# Crystals that contain lead: volume per atom and bulk modulus

We calculated volume per atom and bulk modulus for 10 crystals that contain lead with WC, using SIESTA 5.4.2, and put the results in the table below.

| crystal | volume per atom (Å³) | bulk modulus (GPa) |
|---|---|---|
| MgHgPb2As4 (I-4) | 30.072 | 45 |
| SnPb3O (Pm-3m) | 25.444 | 63 |
| Pb4Se3S (Pm-3m) | 28.372 | 56 |
| Pb4TeSe3 (Cmmm) | 30.248 | 53 |
| Pb4SeS3 (Pm-3m) | 26.967 | 60 |
| Ca3PbO (Pm-3m) | 22.220 | 59 |
| Sr2CaPbO (P4/mmm) | 25.373 | 52 |
| Zn3PbTe4 (P-43m) | 32.048 | 45 |
| BaCa2PbS (P4/mmm) | 33.762 | 37 |
| CdPb2Te3 (P-3m1) | 31.509 | 48 |

Of all the crystals listed, SnPb3O comes out with the highest bulk modulus, 63 GPa, while BaCa2PbS has the lowest, 37 GPa. Crystals with a higher bulk modulus mostly have a smaller volume per atom. It doesn't hold for SnPb3O compared with Ca3PbO. Its bulk modulus is higher (63 GPa against 59 GPa), yet its volume per atom, at 25.444 Å³, is larger than that of Ca3PbO, at 22.220 Å³. Likewise, for Pb4Se3S and Sr2CaPbO the bulk modulus is higher for Pb4Se3S (56 GPa vs. 52 GPa), while the volume per atom of Pb4Se3S is larger, 28.372 Å³ against 25.373 Å³. Take the 3 crystals that contain oxygen: mean bulk modulus 58 GPa. The others: mean bulk modulus 49 GPa.